## Overview of effective hole mass, formation energy and minimum direct gap in crystals of two elements

For 10 crystals of two elements, the table gives the effective hole mass, formation energy and minimum direct gap calculated with PBE+D3(BJ) in VASP 6.6.1.

| crystal | structure | hole mass (mₑ) | formation energy (eV/atom) | minimum direct gap (eV) |
|---|---|---|---|---|
| HgS | P3_221 | 1.0 | -0.212 | 1.3 |
| MgF2 | rutile | 3.0 | -3.592 | 7.0 |
| AlCl3 | C2/m | 1.6 | -1.646 | 5.2 |
| ZrS2 | CdI2 type | 0.6 | -1.662 | 1.4 |
| CdI2 | P6_3mc | 0.7 | -0.862 | 2.3 |
| SiSe2 | Ibam | 1.2 | -0.382 | 1.8 |
| AsI3 | R-3 | 0.9 | -0.525 | 2.0 |
| CdI2 | CdI2 type | 0.7 | -0.862 | 2.5 |
| P2S3 | Pnma | 0.6 | -0.139 | 0.8 |
| PtO2 | CdI2 type | 2.7 | -0.462 | 1.9 |

Minimum direct gap ranges from 0.8 eV for P2S3 to 7.0 eV for MgF2. In most cases, the crystals whose minimum direct gap is larger have a lower formation energy. AsI3 and ZrS2 go against this tendency. The minimum direct gap of AsI3 is larger (2.0 eV against 1.4 eV), but its formation energy is higher (-0.525 eV/atom against -1.662 eV/atom). Averaged over the 3 crystals that contain sulfur, the minimum direct gap is 1.2 eV. For the rest it is 3.2 eV.